The table below lists mean nearest-neighbour distance, density of states near the Fermi level, work function and surface energy for 11 films that contain titanium. All values were calculated with r2SCAN in the unnamed code.

| crystal | crystal structure | film | mean nearest-neighbour distance (Å) | DOS within 0.2 eV of the Fermi level (states/eV per atom) | work function (eV) | surface energy (J/m²) |
|---|---|---|---|---|---|---|
| TiSe(001) | Pnma | 6.3 Å | 2.55 | 0.793 | 4.08 | 0.8 |
| TiNb3O8(010) | Cmmm | 6.9 Å | 1.93 | 0.655 | 3.97 | 0.9 |
| LiTiO2(11-20) | R-3m | 8.6 Å | 1.95 | 0.210 | 2.81 | 1.7 |
| TiAl2(010) | Cmmm | 18.2 Å | 2.72 | 0.424 | 4.34 | 1.7 |
| Hf2TiC3(110) | I4/mmm | 11.3 Å | 2.20 | 0.133 | 4.19 | 1.8 |
| TiAl(010) | C2/m | 7.3 Å | 2.69 | 0.837 | 3.45 | 2.0 |
| TiTa3(110) | Fm-3m | 9.3 Å | 2.73 | 1.480 | 4.77 | 2.4 |
| ZrTiVN3(11-20) | P3m1 | 4.6 Å | 2.02 | 0.510 | 3.00 | 2.7 |
| TiN(110) | rock salt | 8.9 Å | 2.04 | 0.378 | 2.93 | 2.9 |
| TiNbCN(010) | C2/m | 7.7 Å | 2.08 | 0.411 | 3.45 | 3.1 |
| TiTaNbC3(11-20) | P3m1 | 7.7 Å | 2.12 | 0.359 | 3.83 | 3.5 |

TiTa3(110) has the largest mean nearest-neighbour distance in the table, at 2.73 Å. TiNb3O8(010) has the smallest, at 1.93 Å. Crystals with a larger work function mostly have a larger mean nearest-neighbour distance as well. It is a tendency, not a strict rule. TiNb3O8(010) and TiN(110) go against this. TiNb3O8(010) has the larger work function, 3.97 eV against 2.93 eV. Yet its mean nearest-neighbour distance is smaller, 1.93 Å against 2.04 Å.